The table below lists the surface energy and mean nearest-neighbour distance of 17 films with (11-20) faces, all calculated with PET-OMat-S+D3(BJ) in UPET.

\begin{tabular}{lrrrr}
\hline
crystal & crystal structure & film & surface energy (J/m²) & mean nearest-neighbour distance (Å) \\
\hline
RbKCl2(11-20) & R-3m & 9.0 Å & 0.333 & 3.11 \\
NaSbTe2(11-20) & R-3m & 8.7 Å & 0.456 & 2.91 \\
SrAgAs(11-20) & P6\_3/mmc & 8.9 Å & 1.081 & 2.76 \\
Al2Ga3Sb5(11-20) & R3m & 4.3 Å & 0.614 & 2.63 \\
In3As2P(11-20) & P3m1 & 4.3 Å & 0.593 & 2.57 \\
MgCdSe2(11-20) & P3m1 & 4.3 Å & 0.460 & 2.54 \\
MgSe(11-20) & wurtzite & 6.3 Å & 0.621 & 2.52 \\
Al3SbAs2(11-20) & P3m1 & 6.2 Å & 0.850 & 2.49 \\
AlIn3P4(11-20) & P3m1 & 8.1 Å & 0.768 & 2.46 \\
ZnSe(11-20) & wurtzite & 8.1 Å & 0.492 & 2.41 \\
In4AsP2N(11-20) & R3m & 8.2 Å & 0.623 & 2.40 \\
Ga2AsP(11-20) & R3m & 6.0 Å & 0.922 & 2.38 \\
Zn3Cd2SeS4(11-20) & R3m & 6.0 Å & 0.565 & 2.37 \\
Al2Ga2InP5(11-20) & R3m & 3.9 Å & 0.830 & 2.33 \\
GaInN2(11-20) & R3m & 5.1 Å & 1.692 & 1.94 \\
AlN(11-20) & wurtzite & 9.4 Å & 2.732 & 1.85 \\
AlBPN(11-20) & P3m1 & 7.9 Å & 1.676 & 1.71 \\
\hline
\end{tabular}

- Next, compare surface energy and mean nearest-neighbour distance. In this table, a higher surface energy usually goes along with a smaller mean nearest-neighbour distance.
- Not every pair follows it. Compare SrAgAs(11-20) and Zn3Cd2SeS4(11-20): the surface energy of SrAgAs(11-20) is 1.081 J/m², that of Zn3Cd2SeS4(11-20) is 0.565 J/m², but for the mean nearest-neighbour distance we find 2.76 Å for SrAgAs(11-20) and 2.37 Å for Zn3Cd2SeS4(11-20), so the mean nearest-neighbour distance of SrAgAs(11-20) is larger.
- The largest mean nearest-neighbour distance belongs to RbKCl2(11-20), at 3.11 Å. At the other end sits AlBPN(11-20), whose mean nearest-neighbour distance of 1.71 Å is the smallest in the table.